Band gaps in crystals with the half-Heusler structure

Listed here are 12 crystals with the half-Heusler structure with their band gaps, as calculated with LAK in VASP. Before these calculations I relaxed the crystal structures with a different method, PBEsol. I did not calculate the mean atomic mass: it follows from the formula alone.

| crystal | mean atomic mass (u) | band gap (eV) |
|---|---|---|
| LiZnP | 34 | 2.021 |
| TiPtGe | 105 | 1.178 |
| TiNiGe | 60 | 0.814 |
| HfNiGe | 103 | 0.807 |
| ZrNiSn | 90 | 0.706 |
| TiNiSn | 75 | 0.605 |
| HfNiSn | 119 | 0.587 |
| ScAuSn | 120 | 0.404 |
| YZnPb | 120 | 0.000 |
| ErZnPb | 147 | 0.000 |
| YAuPb | 164 | 0.000 |
| MnPtSn | 123 | 0.000 |

In the series TiNiSn 0.605 eV, ZrNiSn 0.706 eV, HfNiSn 0.587 eV a single element descends its group, and the band gap rises at some steps and falls at others. A higher mean atomic mass mostly goes with a smaller band gap in this table. The tendency does not hold for TiPtGe and TiNiSn: with 105 u the mean atomic mass of TiPtGe is higher than the 75 u of TiNiSn, while the band gap of TiPtGe, 1.178 eV, is larger than that of TiNiSn, 0.605 eV.